**Crystals of space group P6_3/mmc and their calculated formation energy, density of states near the Fermi level and mean nearest-neighbour distance**

This table gives the formation energy, density of states near the Fermi level and mean nearest-neighbour distance of 11 crystals of space group P6_3/mmc as calculated with PBEsol in Quantum ESPRESSO.

| crystal | formation energy (eV/atom) | DOS within 0.2 eV of the Fermi level (states/eV per atom) | mean nearest-neighbour distance (Å) |
|---|---|---|---|
| Zr2AlN | -1.23 | 0.378 | 2.43 |
| BaCuP | -0.77 | 0.195 | 2.69 |
| CrN | -0.76 | 0.666 | 1.99 |
| TlCuO2 | -0.58 | 0.678 | 1.92 |
| ZrTi2C | -0.50 | 0.661 | 2.33 |
| TiC | -0.33 | 0.133 | 2.07 |
| Cr2AlC | -0.23 | 0.805 | 2.12 |
| AlW2N | -0.12 | 0.500 | 2.32 |
| Cu3Pd | -0.09 | 0.349 | 2.55 |
| Zr3Hf | 0.00 | 0.929 | 3.13 |
| MgB | 0.26 | 0.246 | 2.06 |

For this set of crystals, knowing the formation energy says little about the mean nearest-neighbour distance. Although BaCuP (-0.77 eV/atom) and CrN (-0.76 eV/atom) hardly differ in formation energy, the mean nearest-neighbour distance is 2.69 Å for the first and 1.99 Å for the second. The largest mean nearest-neighbour distance in this set belongs to Zr3Hf (3.13 Å) and the smallest to TlCuO2 (1.92 Å).